## Crystals that contain tungsten: density of states near the Fermi level and Fermi velocity

The data set covers 8 crystals that contain tungsten. Their density of states near the Fermi level and Fermi velocity are computed values, from WC calculations run in SIESTA. Before these calculations, all geometries had been optimised using r2SCAN. The mean atomic mass is not a calculated result. It follows directly from the chemical formula.

```
crystal	structure	DOS within 0.2 eV of the Fermi level (states/eV per atom)	mean atomic mass (u)	mean Fermi velocity (×10⁵ m/s)
NbW3	Cu3Au type	1.4	161.1	3.5
W3Mo	Cu3Au type	1.3	161.9	4.3
WMo2	Fmmm	0.6	125.2	7.3
AgW3	Cu3Au type	0.6	164.8	6.3
W2SiC	R-3m	0.6	101.9	5.0
WMo	P4/nmm	0.5	139.9	5.0
WSiC2	R3m	0.4	59.0	3.5
HfWSiC	R3m	0.3	100.6	3.6
```

The highest density of states near the Fermi level in the table belongs to NbW3 (1.4 states/eV per atom), and the lowest to HfWSiC (0.3 states/eV per atom). In most cases, the entries with a higher mean atomic mass are also those with a higher density of states near the Fermi level. AgW3 and NbW3 go against this tendency. The mean atomic mass of AgW3 is higher (164.8 u compared with 161.1 u), but its density of states near the Fermi level, at 0.6 states/eV per atom, is lower than the 1.4 states/eV per atom of NbW3. WMo and W2SiC also run against the trend. At 139.9 u, the mean atomic mass of WMo is higher than that of W2SiC, which is 101.9 u. Even so, WMo has the lower density of states near the Fermi level: 0.5 states/eV per atom, compared with 0.6 states/eV per atom for W2SiC. Taking only the 3 crystals that contain carbon, the mean density of states near the Fermi level comes to 0.4 states/eV per atom. The other crystals give a mean of 0.9 states/eV per atom.